Crystals of space group Pm-3m that contain selenium and their density and band gap

This section treats 9 crystals of space group Pm-3m that contain selenium. The table gives their density and band gap, each computed with LDA in Quantum ESPRESSO.

| crystal | density (g/cm³) | band gap (eV) |
|---|---|---|
| Pb4Se3S | 8.48 | 0.00 |
| Pb4SeS3 | 8.15 | 0.00 |
| BaPb3Se4 | 7.61 | 0.35 |
| Se | 6.19 | 0.00 |
| Ba3PbSe4 | 5.94 | 1.49 |
| Mg4Se3O | 4.18 | 1.46 |
| Ca4Se3O | 3.90 | 1.78 |
| Mg4SeO3 | 3.84 | 3.35 |
| Ca4SeO3 | 3.64 | 2.49 |

Crystals with a higher density mostly have a smaller band gap. BaPb3Se4 and Se depart from the trend. With a density of 7.61 g/cm³, BaPb3Se4 exceeds Se (6.19 g/cm³), yet the band gap of BaPb3Se4, 0.35 eV, is larger than that of Se, 0.00 eV. Consider Ca4Se3O and Mg4SeO3. Their density nearly coincides at 3.90 g/cm³ and 3.84 g/cm³, while the band gap takes the distinct values 1.78 eV and 3.35 eV.

The band gaps from LDA tend to be smaller than those found by measurement. The densities from LDA are usually slightly too high, because the volumes it gives are slightly smaller than measured.